## The maximum gap near the Fermi level and change in volume per atom of point defects in crystals that contain nitrogen

Calculations with PBEsol in Quantum ESPRESSO 7.5 provide the maximum gap near the Fermi level and change in volume per atom of the 19 point defects in crystals that contain nitrogen gathered in the table below.

| crystal | crystal structure | defect | max. gap near the Fermi level (eV) | change in volume (%) |
|---|---|---|---|---|
| BN | wurtzite | 12.5% C | 3.9 | 1.7 |
| SiGeN2O | Cm | 25% Al | 3.2 | 3.7 |
| Si3N4 | P6_3/m | C-doped, cell of 42 atoms | 2.7 | 0.9 |
| Si3Ge3N8 | P-6 | 6.25% C | 2.1 | 1.3 |
| ScGaN2 | R-3m | Cd-doped, cell of 28 atoms | 1.8 | 1.3 |
| ScInN2 | R-3m | 25% Zr, +1.2% biaxial strain in the (0001) plane | 1.7 | 1.3 |
| Al3Ga2InN6 | P3m1 | 11.1% Mg | 1.5 | 0.8 |
| Si2GeN4 | P2_1/m | Se-doped, cell of 28 atoms | 1.4 | 1.8 |
| AlGaB4N6 | Pm | Ge-doped, cell of 24 atoms | 1.2 | 6.4 |
| YAl2InN4 | P3m1 | Ge-doped, +3% biaxial strain in the (0001) plane, cell of 32 atoms | 1.0 | 0.5 |
| AlGa2N3 | Immm | 6.67% C | 0.9 | 0.9 |
| Al3GaIn2N6 | Cm | 16.7% Hg | 0.9 | 3.9 |
| Sc4InN5 | I4/m | Sn-doped, cell of 40 atoms | 0.8 | -0.3 |
| Sr2NCl | R-3m | C-doped, +1% biaxial strain in the (0001) plane, cell of 28 atoms | 0.8 | 0.3 |
| Sc2AlInN4 | I4/mmm | O-doped, cell of 32 atoms | 0.7 | 0.0 |
| Sc3InN4 | R-3m | Zn-doped, cell of 32 atoms | 0.7 | -1.2 |
| YSc2InN4 | R-3m | 6.25% C | 0.6 | 0.7 |
| YSc2In2N5 | R3m | 16.7% Zr | 0.5 | 0.3 |
| Sc3AlN4 | Pmmm | O-doped, +0.75% biaxial strain in the (100) plane, cell of 32 atoms | 0.4 | -0.3 |

Of the crystals listed, BN with 12.5% C has the largest maximum gap near the Fermi level, 3.9 eV, and O-doped Sc3AlN4 the smallest, at 0.4 eV. The change in volume per atom broadly follows the maximum gap near the Fermi level, so that crystals whose maximum gap near the Fermi level is larger tend to have a change in volume per atom that is larger too. Compare C-doped Si3N4 and Al3GaIn2N6 with 16.7% Hg. Although the maximum gap near the Fermi level of C-doped Si3N4 is larger (2.7 eV against 0.9 eV), its change in volume per atom (0.9 %) is smaller than the 3.9 % of Al3GaIn2N6 with 16.7% Hg. The 4 crystals that contain silicon have a mean maximum gap near the Fermi level of 2.4 eV, whereas the others average 1.2 eV.